Below are the refractive index at 193 nm, formation energy and mean nearest-neighbour distance of 12 crystals that contain palladium. The values come from r2SCAN calculations done in VASP, not from measurement. The mean atomic mass is not a result of the calculations. It follows directly from the formula. Whether all of these crystals can be made is not something these calculations answer. Some of them exist only on paper.

```
crystal    structure  refractive index at 193 nm  formation energy (eV/atom)  mean nearest-neighbour distance (Å)  mean atomic mass (u)
Nb2Ni5Pd5       Pmmm                        1.02                      -0.204                               2.6235                  84.3
Ta2Ni5Pd5       Pmmm                        1.17                      -0.240                               2.6215                  99.0
Ba2PdPbO4     I4/mmm                        1.77                      -1.917                               2.2891                  81.5
Ta2PdO6         Cmmm                        1.72                      -2.367                               1.9694                  62.7
BaPdPb2O4     I4/mmm                        1.31                      -1.302                               2.2658                  90.3
Co2CuPdO4       P2/m                        1.74                      -1.097                               1.8965                  44.0
V2Ni5Pd5        Pmmm                        1.08                      -0.118                               2.5488                  77.3
Ta2PdO6     P4_2/mnm                        1.89                      -2.412                               2.0022                  62.7
Ba3PdO4       I4/mmm                        1.98                      -2.305                               2.3055                  72.8
PdPb3O4       I4/mmm                        1.63                      -0.885                               2.2498                  99.0
Cu2PdPtO4       P2/m                        1.05                      -0.584                               1.9566                  61.6
Ta2PdO6      P-42_1m                        1.65                      -2.409                               1.9336                  62.7
```

The highest refractive index at 193 nm belongs to Ba3PdO4, at 1.98. The lowest belongs to Nb2Ni5Pd5, at 1.02. As a rule, the formation energy tends to be lower where the refractive index at 193 nm is higher. An example that does not fit is Ba2PdPbO4, whose refractive index at 193 nm (1.77) is higher than that of Ta2PdO6 (P-42_1m) (1.65), although its formation energy (-1.917 eV/atom) is higher than that of Ta2PdO6 (P-42_1m) (-2.409 eV/atom). With 1.72 and 1.74, Ta2PdO6 (Cmmm) and Co2CuPdO4 are nearly equal in refractive index at 193 nm, yet the formation energy is -2.367 eV/atom for Ta2PdO6 (Cmmm) and -1.097 eV/atom for Co2CuPdO4.